Results for crystals of four elements: elastic constant C12 and effective electron mass

Listed are 9 crystals of four elements with their elastic constant C12 and effective electron mass, as calculated in Quantum ESPRESSO with PBEsol.

```
crystal,structure,C12 (GPa),electron mass (mₑ)
AlInCdSe4,I-4,26.7,0.138
MgZnCd2S4,P3m1,51.0,0.165
YSc2InN4,I-4m2,109.2,0.280
GaInAg2O4,P-3m1,84.9,0.305
RbCaInP2,P-4m2,21.1,0.204
BaTaSbO6,P312,106.1,0.557
YAl2InN4,P3m1,94.2,0.214
Ba2ScTaO6,Fm-3m,92.2,0.552
AlBSbP,P3m1,49.0,0.266
```

- Where the elastic constant C12 was higher, the effective electron mass was mostly larger too.
- The comparison of YSc2InN4 with Ba2ScTaO6 ran the other way. With 109.2 GPa against 92.2 GPa, YSc2InN4 had the higher elastic constant C12, yet its effective electron mass of 0.280 mₑ was smaller than the 0.552 mₑ of Ba2ScTaO6.
- Of the crystals listed, YSc2InN4 had the highest elastic constant C12, 109.2 GPa, and RbCaInP2 the lowest elastic constant C12, 21.1 GPa.
- Averaged over the 3 crystals that contain oxygen, the elastic constant C12 was 94.4 GPa. For the rest it was 58.5 GPa.

It remains open from these calculations whether all the crystals can be made. Several are only hypothetical.